### Calculated ionisation energy, electron affinity and band gap of films with (010) faces that contain germanium

The following table gives 14 films with (010) faces that contain germanium together with their ionisation energy, electron affinity and band gap, as obtained from PBEsol calculations run in VASP 6.6.1. The structures themselves come from an earlier relaxation with PBE, not from the method used for the properties.

\begin{tabular}{lrrrrr}
\hline
crystal & crystal structure & film & ionisation energy (eV) & electron affinity (eV) & band gap (eV) \\
\hline
SiGeO4(010) & P2\_12\_12 & 4.7 Å & 7.77 & 4.3 & 3.496 \\
Li4SiGeS6(010) & Cm & 5.9 Å & 5.75 & 3.4 & 2.379 \\
SiGeN2O(010) & Cc & 8.5 Å & 6.61 & 4.4 & 2.219 \\
Ge2N2O(010) & Cmc2\_1 & 5.8 Å & 6.46 & 5.1 & 1.396 \\
SiGe3Sn2(010) & Cm & 6.4 Å, H-capped & 4.71 & 3.6 & 1.135 \\
GeSnN2(010) & Ima2 & 3.9 Å & 5.00 & 4.1 & 0.891 \\
Si3GeSn2(010) & Cm & 8.2 Å, H-capped & 4.53 & 3.7 & 0.843 \\
GeSnTeS(010) & Cm & 8.4 Å & 4.78 & 4.0 & 0.807 \\
GeSnO4(010) & Cmmm & 13.3 Å & 7.49 & 6.7 & 0.801 \\
SiGe(010) & Imm2 & 17.8 Å, H-capped & 4.42 & 3.7 & 0.762 \\
Ge2BiSbTe5(010) & Cm & 12.3 Å & 4.75 & 4.1 & 0.672 \\
Ge3TeSeS(010) & Cm & 6.0 Å & 5.07 & 4.4 & 0.649 \\
Si7Ge(010) & Cmm2 & 14.2 Å, H-capped & 4.43 & 4.0 & 0.398 \\
Ge2SnN4(010) & P2\_1/m & 8.1 Å & 5.82 & 5.7 & 0.164 \\
\hline
\end{tabular}

The electron affinity follows the ionisation energy fairly well here. In most pairs of crystals, the one with the higher ionisation energy also has the larger electron affinity. Look at Li4SiGeS6(010) and Si7Ge(010) to see that the rule is not strict: Li4SiGeS6(010) has a higher ionisation energy (5.75 eV against 4.43 eV), but a smaller electron affinity (3.4 eV against 4.0 eV). The mean electron affinity is 5.1 eV for the 4 crystals that contain oxygen and 4.1 eV for all other crystals in the table.